Results for crystals that contain palladium: maximum atomic spin moment, mean nearest-neighbour distance and density

We calculated the maximum atomic spin moment, mean nearest-neighbour distance and density of 6 crystals that contain palladium with r2SCAN, using VASP, and collected the results in this table. The mean atomic mass is taken from the formula rather than from the calculations.

| crystal | max. spin moment of an atom (μB) | mean atomic mass (u) | mean nearest-neighbour distance (Å) | density (g/cm³) |
|---|---|---|---|---|
| MnPd (P4/mmm) | 4.2 | 80.7 | 2.70 | 8.9 |
| FePd (R-3m) | 3.2 | 81.1 | 2.67 | 9.8 |
| Co6PdRu (Pmm2) | 2.0 | 70.1 | 2.43 | 9.9 |
| Ni2Pd (P-3m1) | 0.8 | 74.6 | 2.48 | 10.1 |
| CoPd (Pmma) | 2.2 | 82.7 | 2.59 | 10.4 |
| FeCoPdPt (Pmmm) | 3.3 | 104.1 | 2.65 | 12.8 |

There is a general tendency here: the maximum atomic spin moment is mostly larger where the mean nearest-neighbour distance is larger. FePd and FeCoPdPt go against the trend. With 2.67 Å against 2.65 Å, FePd has the larger mean nearest-neighbour distance, yet its maximum atomic spin moment of 3.2 μB is smaller than the 3.3 μB of FeCoPdPt. Among these, MnPd has the largest mean nearest-neighbour distance (2.70 Å) and Co6PdRu has the smallest mean nearest-neighbour distance (2.43 Å).